## Crystals that contain gallium: densities of states near the Fermi level

We calculated densities of states near the Fermi level for 12 crystals that contain gallium. The runs used LDA in GPAW 26.7.0. Results are in the table. The input structures had already been relaxed using rev-vdW-DF2. The calculations do not give the mean atomic mass. The formula fixes it.

| crystal | structure | DOS within 0.2 eV of the Fermi level (states/eV per atom) | mean atomic mass (u) |
|---|---|---|---|
| Ga3InSbN3 | P3m1 | 0.14 | 60.97 |
| Al2Ga2AsN3 | P3m1 | 0.14 | 38.79 |
| Ga2Ge2Se5 | P-3m1 | 0.19 | 75.51 |
| Ga2SbBr | P-6m2 | 0.23 | 85.28 |
| GaInO2 | P4mm | 0.24 | 54.14 |
| GaInAsCl | P3m1 | 0.25 | 73.73 |
| GaInSbCl | P3m1 | 0.28 | 85.44 |
| GaInBiCl | P3m1 | 0.33 | 107.24 |
| GaAuO2 | P4mm | 0.40 | 74.67 |
| MnGa2GeTe5 | P3m1 | 0.50 | 100.56 |
| GaSb | rock salt | 0.59 | 95.74 |
| GaTe | zinc blende | 0.89 | 98.66 |

The density of states near the Fermi level increases step by step down the group: GaInAsCl 0.25 states/eV per atom, GaInSbCl 0.28 states/eV per atom, GaInBiCl 0.33 states/eV per atom. Sorting by density of states near the Fermi level roughly sorts by mean atomic mass too. A higher density of states near the Fermi level mostly means a higher mean atomic mass. GaSb and GaInBiCl go against this. GaSb has the higher density of states near the Fermi level (0.59 states/eV per atom against 0.33 states/eV per atom), yet its mean atomic mass is lower: 95.74 u against 107.24 u. GaInO2 and Ga2Ge2Se5 are another exception. GaInO2 has the higher density of states near the Fermi level (0.24 states/eV per atom against 0.19 states/eV per atom), but its mean atomic mass is lower (54.14 u against 75.51 u).